Maximum zone-centre phonon frequency without LO shift and mean nearest-neighbour distance for a set of crystals that contain palladium

Here you find 16 crystals that contain palladium. For each of them, the maximum zone-centre phonon frequency without LO shift and mean nearest-neighbour distance were calculated with PBEsol in VASP, and the table shows the results.

| crystal | structure | max. phonon at Γ, no LO shift (cm⁻¹) | mean nearest-neighbour distance (Å) |
|---|---|---|---|
| PdPt3 | Cu3Au type | 210.9 | 2.76 |
| PdRu3 | Cu3Au type | 217.5 | 2.68 |
| InCuAgPd | P3m1 | 218.1 | 2.68 |
| ZrPdGe | half-Heusler | 219.3 | 2.64 |
| FeNiPd2 | P4/mmm | 238.0 | 2.62 |
| ScGaPd2 | Heusler | 238.1 | 2.73 |
| GaPd | P2_13 | 238.1 | 2.53 |
| Cs2PdBr6 | Fm-3m | 255.5 | 2.76 |
| Ti4PdPt3Sn4 | P-43m | 261.2 | 2.65 |
| Co2Pd | CdI2 type | 297.9 | 2.46 |
| BePd2 | I4/mmm | 443.8 | 2.39 |
| HfPdRuSi2 | I-4m2 | 562.1 | 2.45 |
| Ca4PdO6 | R-3c | 589.6 | 2.15 |
| Li2PdO2 | Immm | 616.1 | 1.95 |
| PdB | Pnma | 763.4 | 2.03 |
| Rb2PdC2 | P-3m1 | 1823.0 | 2.16 |

Of all crystals in the table, Rb2PdC2 has the highest maximum zone-centre phonon frequency without LO shift (1823.0 cm⁻¹), and PdPt3 has the lowest maximum zone-centre phonon frequency without LO shift (210.9 cm⁻¹). If you compare the mean nearest-neighbour distance and the maximum zone-centre phonon frequency without LO shift column, you will see that a larger mean nearest-neighbour distance mostly goes with a lower maximum zone-centre phonon frequency without LO shift. One exception is Cs2PdBr6, whose mean nearest-neighbour distance of 2.76 Å is larger than the 2.64 Å of ZrPdGe, whilst its maximum zone-centre phonon frequency without LO shift, 255.5 cm⁻¹, is higher than 219.3 cm⁻¹. Ca4PdO6 (mean nearest-neighbour distance 2.15 Å, maximum zone-centre phonon frequency without LO shift 589.6 cm⁻¹) and Rb2PdC2 (mean nearest-neighbour distance 2.16 Å, maximum zone-centre phonon frequency without LO shift 1823.0 cm⁻¹) show that two crystals with nearly equal mean nearest-neighbour distance can differ clearly in maximum zone-centre phonon frequency without LO shift.